**Calculated distance to the site's neighbours and change in volume per atom for bismuth-doped crystals**

For 9 bismuth-doped crystals, we calculated the distance to the site's neighbours and change in volume per atom with SevenNet-0, using SevenNet. The results are collected in the table that follows.

```
crystal    crystal structure                      defect  mean distance to neighbours (Å)  change in volume (%)
InCo3SnS2               R-3m  Bi-doped, cell of 28 atoms                             2.73                  0.92
Mg2HgSeS2               P3m1  Bi-doped, cell of 24 atoms                             2.79                  2.69
Si6GeSn                P-42m  Bi-doped, cell of 32 atoms                             2.66                  0.69
Ca3PbF8               P4/mmm  Bi-doped, cell of 48 atoms                             2.40                 -0.77
SnSeS                   Imma  Bi-doped, cell of 24 atoms                             2.86                  2.85
Ir5Sn7                  I4mm  Bi-doped, cell of 36 atoms                             2.80                  0.53
Sn3Te2S                P-3m1  Bi-doped, cell of 24 atoms                             3.19                  0.84
TlPbI3                  Cmcm  Bi-doped, cell of 30 atoms                             3.15                  0.00
Sr2TiSnO6               I4/m  Bi-doped, cell of 40 atoms                             2.20                  4.02
```

The distance to the site's neighbours ranges from 2.20 Å for Bi-doped Sr2TiSnO6 up to 3.19 Å for Bi-doped Sn3Te2S. There is no evident pattern connecting the distance to the site's neighbours with the change in volume per atom among these crystals.